Below are mean nearest-neighbour distance, formation energy and density of 9 crystals that contain aluminium. All values were calculated in VASP with r2SCAN.

| crystal | structure | mean nearest-neighbour distance (Å) | formation energy (eV/atom) | density (g/cm³) |
|---|---|---|---|---|
| AlIn2SbAs2 | P3m1 | 2.588 | -0.33 | 5.1 |
| Al3Au5 | Cmmm | 2.719 | -0.25 | 13.5 |
| TaAlRu | Amm2 | 2.606 | -0.39 | 11.1 |
| Y2AlGaN4 | P3m1 | 2.025 | -1.27 | 4.7 |
| Ba3Al2In2 | Immm | 3.119 | -0.42 | 4.4 |
| Na3Al2AgB2S8 | C2 | 2.171 | -1.00 | 2.8 |
| Al2GaAs3 | Imm2 | 2.456 | -0.57 | 4.2 |
| Al6SbAs4P | C222 | 2.447 | -0.57 | 3.6 |
| Al8NiAg7 | Pm-3m | 2.667 | 0.00 | 6.8 |

The formation energy ranges from -1.27 eV/atom for Y2AlGaN4 to 0.00 eV/atom for Al8NiAg7. On the whole, the mean nearest-neighbour distance is larger where the formation energy is higher. AlIn2SbAs2 is an exception: its formation energy is higher than that of Ba3Al2In2 (-0.33 eV/atom against -0.42 eV/atom), yet its mean nearest-neighbour distance is smaller (2.588 Å against 3.119 Å).